The table lists density of states near the Fermi level, work function and surface energy for 12 films that contain aluminium. All values are calculated with PBE in GPAW.

| crystal | crystal structure | film | DOS within 0.2 eV of the Fermi level (states/eV per atom) | work function (eV) | surface energy (J/m²) |
|---|---|---|---|---|---|
| Al2CoPtRu2(110) | P4mm | 6.2 Å | 0.992 | 4.84 | 1.902 |
| Al2AsP(11-20) | R-3m | 9.1 Å | 0.351 | 4.73 | 0.800 |
| VAl3(100) | I4/mmm | 9.4 Å | 0.644 | 4.40 | 1.887 |
| Al2Ga(001) | Immm | 4.3 Å | 0.422 | 4.31 | 0.907 |
| TiAl6W(010) | C2/m | 3.8 Å | 1.100 | 4.30 | 1.856 |
| AlSb(100) | I-4m2 | 10.9 Å | 0.433 | 4.17 | 0.369 |
| HfNbAl6(010) | C2/m | 3.9 Å | 0.718 | 4.16 | 1.837 |
| TiNbAl4(010) | Amm2 | 3.9 Å | 0.988 | 4.12 | 1.919 |
| MgAlAg2(110) | Heusler | 4.6 Å | 0.296 | 4.08 | 0.732 |
| LiAl2Ni(110) | Heusler | 4.2 Å | 0.376 | 3.79 | 1.081 |
| TiAl4Cu(100) | P4/nmm | 8.0 Å | 0.517 | 3.68 | 0.578 |
| TiAl(11-20) | WC type | 7.2 Å | 0.925 | 3.37 | 1.515 |

TiAl6W(010) tops the table in density of states near the Fermi level with 1.100 states/eV per atom, and MgAlAg2(110) comes last with 0.296 states/eV per atom. Where surface energy is higher, density of states near the Fermi level is mostly higher as well. Al2AsP(11-20) and AlSb(100) go against this. Al2AsP(11-20) has the higher surface energy (0.800 J/m² against 0.369 J/m²) but a lower density of states near the Fermi level (0.351 states/eV per atom against 0.433 states/eV per atom). The tendency also fails for LiAl2Ni(110) and TiAl4Cu(100): with a higher surface energy than TiAl4Cu(100) (1.081 J/m² against 0.578 J/m²), LiAl2Ni(110) still has a lower density of states near the Fermi level (0.376 states/eV per atom against 0.517 states/eV per atom). For the 4 crystals that contain titanium, the mean density of states near the Fermi level is 0.883 states/eV per atom, compared with 0.529 states/eV per atom for the rest.